**Crystals of space group R-3m: calculated formation energy and maximum atomic spin moment**

For 9 crystals of space group R-3m, the formation energy and maximum atomic spin moment were calculated in VASP at the PBE+U level and are listed below.

```
crystal       formation energy (eV/atom)  max. spin moment of an atom (μB)
Gd2Cr15Fe2                          0.28                               6.9
Li2Eu2Fe15                          0.20                               6.7
Eu2Ga2Co9Ru6                        0.11                               6.7
Eu2Fe17C3                           0.05                               6.7
TaNi3Ag2O8                         -1.40                               1.7
Cr3FeAg4O8                         -1.44                               4.2
BaV3CoO8                           -2.43                               2.7
Ca4CrRe2O12                        -2.67                               2.7
Rb2HfMn3F12                        -3.33                               4.7
```

Maximum atomic spin moment ranges from 1.7 μB for TaNi3Ag2O8 up to 6.9 μB for Gd2Cr15Fe2. Where maximum atomic spin moment is larger, formation energy is usually higher too. One exception: Rb2HfMn3F12 has the larger maximum atomic spin moment (4.7 μB against 1.7 μB for TaNi3Ag2O8), yet its formation energy (-3.33 eV/atom) is lower than that of TaNi3Ag2O8 (-1.40 eV/atom). Of the crystals in the table, 4 contain oxygen. Their mean maximum atomic spin moment is 2.8 μB, compared with 6.3 μB for the remainder. Calculations of this kind do not show whether all of these crystals can be made, and some exist only on paper.